Distance to the site's neighbours and change in volume per atom for a set of thallium-doped crystals

This table contains 7 thallium-doped crystals. Their distance to the site's neighbours and change in volume per atom were computed with PET-OMAD-S in UPET 0.3.1.

| crystal | crystal structure | defect | mean distance to neighbours (Å) | change in volume (%) |
|---|---|---|---|---|
| Al3InC3 | P-6m2 | Tl-doped, cell of 28 atoms | 2.14 | 0.3 |
| MgHgS2 | R3m | Tl-doped, +1.5% biaxial strain in the (0001) plane, cell of 28 atoms | 2.59 | 0.8 |
| SiGeSn | P3m1 | Tl-doped, cell of 24 atoms | 2.60 | 0.1 |
| CdP2 | Pna2_1 | Tl-doped, cell of 24 atoms | 2.65 | 1.1 |
| GaInCuAgSe4 | I-4 | Tl-doped, cell of 32 atoms | 2.69 | 0.5 |
| ZrTi2Pb3O9 | Pm | Tl-doped, cell of 30 atoms | 2.82 | -0.3 |
| Cu2HgSnTe4 | I-42m | Tl-doped, cell of 40 atoms | 2.92 | 0.8 |

In the present data, the change in volume per atom and the distance to the site's neighbours are not related in any evident way. The change in volume per atom ranges from -0.3 % for Tl-doped ZrTi2Pb3O9 to 1.1 % for Tl-doped CdP2.